# Formation energy, lattice parameter c and band gap for crystals of space group I-4 that contain nitrogen

The following 6 crystals of space group I-4 that contain nitrogen are listed with their formation energy, lattice parameter c and band gap, as calculated in CP2K with rev-vdW-DF2.

```
crystal,formation energy (eV/atom),c (Å),band gap (eV)
Ge5SnN8,0.033,7.0582,1.079
HfGe5N8,-0.296,6.9587,1.186
SiGe5N8,-0.236,6.7801,1.923
ZrSi5N8,-1.099,6.6269,3.282
HfSi5N8,-1.151,6.6103,3.421
Si5GeN8,-0.954,6.5899,3.541
```

- Ge5SnN8 has the highest formation energy in the table (0.033 eV/atom), HfSi5N8 the lowest (−1.151 eV/atom).
- As a tendency, band gap is smaller in crystals whose formation energy is higher.
- Compare SiGe5N8 and HfGe5N8: formation energy −0.236 eV/atom against −0.296 eV/atom, band gap 1.923 eV against 1.186 eV. Here the higher formation energy comes with a band gap that is larger.